Below are 7 crystals that contain lithium with their Young's modulus, Debye temperature and band gap, calculated with AM05 using SIESTA 5.4.2.

```
crystal	structure	Young's modulus (GPa)	elastic Debye temperature (K)	band gap (eV)
Li2TaNbO6	R3	186	533.59	3.380
LiNbO3	R3c	157	555.58	3.345
LiH	rock salt	96	1208.13	2.789
LiAl5S8	F-43m	101	490.09	2.107
LiLa3	Cu3Au type	23	129.67	0.000
LiAl	Fd-3m	94	613.77	0.000
LiAg7	Fm-3m	100	259.37	0.000
```

- LiAl5S8 and LiAg7 have nearly the same Young's modulus (101 GPa and 100 GPa) but clearly different band gap (2.107 eV and 0.000 eV).
- On the whole, the Young's modulus and the band gap rise together, though not in every case.
- LiAl5S8 and LiH are an exception. LiAl5S8 has a higher Young's modulus than LiH (101 GPa and 96 GPa), but a smaller band gap (2.107 eV and 2.789 eV).